Calculated effective electron mass and band gap of 12 crystals that contain germanium are collected in the table. All values were obtained with AM05 in VASP 6.6.1. The crystal structures had been relaxed with PBE before these calculations.

```
crystal     structure  electron mass (mₑ)  band gap (eV)
Si2GeO6          C222               0.558           4.34
ZnCdGe2O6          R3               0.222           1.82
Si2GeSnO8        P2/m               0.285           2.15
Ge2Sn3O10        Cmmm               0.172           0.65
MgZnSiGeO6         R3               0.325           3.40
ZnCdGeSnO6         R3               0.210           1.51
ZrSi3Ge2N8       C2/m               0.346           1.11
Li2GeSe3           Cc               0.388           1.58
ZrGeO4         P4/nbm               1.024           3.45
Li4Ge2Se5S         P1               0.426           1.65
Si2GeN4            Pm               0.403           3.41
Si2GeO6            C2               0.554           4.43
```

A larger band gap is, in most cases, accompanied by a larger effective electron mass. Compared with ZrSi3Ge2N8, ZnCdGe2O6 has a larger band gap (1.82 eV against 1.11 eV) but a smaller effective electron mass (0.222 mₑ against 0.346 mₑ), contrary to the trend. Separating the 3 crystals that contain tin from the rest gives a mean effective electron mass of 0.222 mₑ for this group and 0.472 mₑ for the remainder.